Each row of the table is one of 10 lead-doped crystals. The columns hold maximum gap near the Fermi level, distance to the site's neighbours and change in volume per atom. These were obtained from calculations with PBE in VASP 6.6.1.

```json
[
  {"crystal": "MnAl2O4", "crystal structure": "spinel", "defect": "Pb-doped, cell of 28 atoms", "max. gap near the Fermi level (eV)": 1.645, "mean distance to neighbours (Å)": 2.3058, "change in volume (%)": 5.83},
  {"crystal": "Ga6AsP5", "crystal structure": "R3", "defect": "Pb-doped, cell of 24 atoms", "max. gap near the Fermi level (eV)": 0.498, "mean distance to neighbours (Å)": 2.7039, "change in volume (%)": 3.86},
  {"crystal": "Ga2O3", "crystal structure": "R-3c", "defect": "Pb-doped, cell of 40 atoms", "max. gap near the Fermi level (eV)": 1.386, "mean distance to neighbours (Å)": 2.2872, "change in volume (%)": 3.75},
  {"crystal": "Sc2AlN3", "crystal structure": "Immm", "defect": "Pb-doped, cell of 30 atoms", "max. gap near the Fermi level (eV)": 0.874, "mean distance to neighbours (Å)": 2.3823, "change in volume (%)": 3.29},
  {"crystal": "MnAl2Te4", "crystal structure": "I-42m", "defect": "Pb-doped, cell of 28 atoms", "max. gap near the Fermi level (eV)": 0.292, "mean distance to neighbours (Å)": 3.0055, "change in volume (%)": 2.44},
  {"crystal": "In2S3", "crystal structure": "R-3c", "defect": "Pb-doped, cell of 30 atoms", "max. gap near the Fermi level (eV)": 0.216, "mean distance to neighbours (Å)": 2.8267, "change in volume (%)": 1.88},
  {"crystal": "AlInP2", "crystal structure": "R3m", "defect": "Pb-doped, cell of 28 atoms", "max. gap near the Fermi level (eV)": 0.702, "mean distance to neighbours (Å)": 2.6958, "change in volume (%)": 1.52},
  {"crystal": "Al2GaInP4", "crystal structure": "Pm", "defect": "Pb-doped, cell of 32 atoms", "max. gap near the Fermi level (eV)": 0.693, "mean distance to neighbours (Å)": 2.6514, "change in volume (%)": 1.18},
  {"crystal": "ScNiSb", "crystal structure": "half-Heusler", "defect": "Pb-doped, cell of 24 atoms", "max. gap near the Fermi level (eV)": 0.224, "mean distance to neighbours (Å)": 2.7121, "change in volume (%)": 0.96},
  {"crystal": "VBi2AsO8", "crystal structure": "I-4", "defect": "Pb-doped, cell of 24 atoms", "max. gap near the Fermi level (eV)": 1.861, "mean distance to neighbours (Å)": 2.5026, "change in volume (%)": 0.35}
]
```

The distance to the site's neighbours is largest for Pb-doped MnAl2Te4 (3.0055 Å) and smallest for Pb-doped Ga2O3 (2.2872 Å). Crystals with a larger maximum gap near the Fermi level mostly have a smaller distance to the site's neighbours. Compare Pb-doped VBi2AsO8 with Pb-doped Ga2O3. The maximum gap near the Fermi level is 1.861 eV for Pb-doped VBi2AsO8 and 1.386 eV for Pb-doped Ga2O3, so it is larger for Pb-doped VBi2AsO8. The distance to the site's neighbours is 2.5026 Å for Pb-doped VBi2AsO8 and 2.2872 Å for Pb-doped Ga2O3, which is larger for Pb-doped VBi2AsO8. Averaged over the 3 crystals that contain oxygen, the distance to the site's neighbours is 2.3652 Å. Averaged over the others, it is 2.7111 Å.